For 13 crystals of the CsCl type, the Fermi velocity and density of states near the Fermi level were calculated with r2SCAN, using the unnamed plane-wave code. The values are collected below. All structures used here come from an earlier relaxation with PBEsol. Unlike the other columns, the mean atomic mass comes from the formula, not from the calculations.

```
crystal	mean Fermi velocity (×10⁵ m/s)	mean atomic mass (u)	DOS within 0.2 eV of the Fermi level (states/eV per atom)
InSb	11.7	118.29	0.547
ScPt	8.5	120.02	0.514
NiPd	4.1	82.56	0.925
TiAl	3.2	37.42	0.935
InRh	4.1	108.86	0.509
CoPt	4.6	127.01	0.789
ZnCu	13.4	64.46	0.234
InSn	14.0	116.76	0.487
AlCo	3.3	42.96	0.359
TiMo	4.4	71.91	1.643
CoCu	3.6	61.24	0.821
GdCd	4.9	134.83	0.574
AlFe	3.2	41.41	1.018
```

The 3 crystals that contain indium have a mean Fermi velocity of 9.9 ×10⁵ m/s, the others one of 5.3 ×10⁵ m/s. As a tendency, the crystals with the higher Fermi velocities are also those with the higher mean atomic masses, with some exceptions. ZnCu and CoPt go the other way. Although the Fermi velocity of ZnCu is higher (13.4 ×10⁵ m/s versus 4.6 ×10⁵ m/s), its mean atomic mass of 64.46 u is lower than the 127.01 u found for CoPt.